## A table of lattice parameter a and formation energy for crystals with the cubic perovskite structure that contain hydrogen

Here we look at 10 crystals with the cubic perovskite structure that contain hydrogen. For each one, PBEsol calculations in SIESTA gave the lattice parameter a and formation energy shown in the table.

```
crystal  a (Å)  formation energy (eV/atom)
SrCuH3   3.710                     -0.4605
LiSrH3   3.771                     -0.6646
AuHgH3   3.792                      0.6361
AgHgH3   3.819                      0.4718
RbHgH3   4.111                     -0.2126
SrInH3   4.214                     -0.0898
CsCdH3   4.240                     -0.1739
CsCaH3   4.547                     -0.5719
KSrH3    4.575                     -0.0915
CsBaH3   5.130                     -0.4584
```

In this table, lattice parameter a and formation energy show no clear relation.